**Calculated band gap, ionisation energy and electron affinity for sheets that contain tin**

The table lists band gap, ionisation energy and electron affinity for 6 sheets that contain tin. All values were calculated with LDA in Quantum ESPRESSO. These calculations used structures already relaxed with PBEsol.

| crystal | band gap (eV) | ionisation energy (eV) | electron affinity (eV) |
|---|---|---|---|
| SnTe | 0.530 | 4.20 | 3.67 |
| Sn2SeS | 0.955 | 4.57 | 3.61 |
| GeSnSe2 | 0.962 | 4.60 | 3.64 |
| SnS | 1.230 | 4.65 | 3.43 |
| SnO | 2.960 | 5.70 | 2.74 |
| GeSnSe2S2 | 0.333 | 6.22 | 5.89 |

The table shows a tendency: a larger band gap goes mostly with a smaller electron affinity. GeSnSe2 and Sn2SeS go against this. GeSnSe2 has the larger band gap (0.962 eV against 0.955 eV), yet its electron affinity is larger: 3.64 eV against 3.61 eV. GeSnSe2S2 has the largest electron affinity in the table, 5.89 eV. SnO has the smallest, 2.74 eV.